The following table holds calculated surface energy, net spin moment per atom and mean nearest-neighbour distance for 6 films with (110) faces. GPAW was used with PBE for all of them.

```
crystal     crystal structure    film  surface energy (J/m²)  net moment per atom (μB)  mean nearest-neighbour distance (Å)
CrAu4(110)               I4/m  13.8 Å                   0.99                       0.8                                 2.84
MnGa(110)              P4/mmm   3.8 Å                   1.40                       1.7                                 2.65
MnZn(110)           CsCl type   8.5 Å                   1.54                       1.6                                 2.60
AlFe3(110)              Fm-3m   8.1 Å                   2.14                       1.7                                 2.46
Co2Cu(110)             I4/mmm   9.0 Å                   2.05                       1.1                                 2.42
BeCo(110)           CsCl type   9.2 Å                   2.73                       0.2                                 2.23
```

Compare the mean nearest-neighbour distance with the surface energy. Where the mean nearest-neighbour distance is larger, the surface energy tends to be lower. An exception is AlFe3(110). Its mean nearest-neighbour distance of 2.46 Å is larger than the 2.42 Å of Co2Cu(110). Its surface energy of 2.14 J/m² is higher than the 2.05 J/m² of Co2Cu(110). BeCo(110) has the highest surface energy, with 2.73 J/m². CrAu4(110) has the lowest, with 0.99 J/m².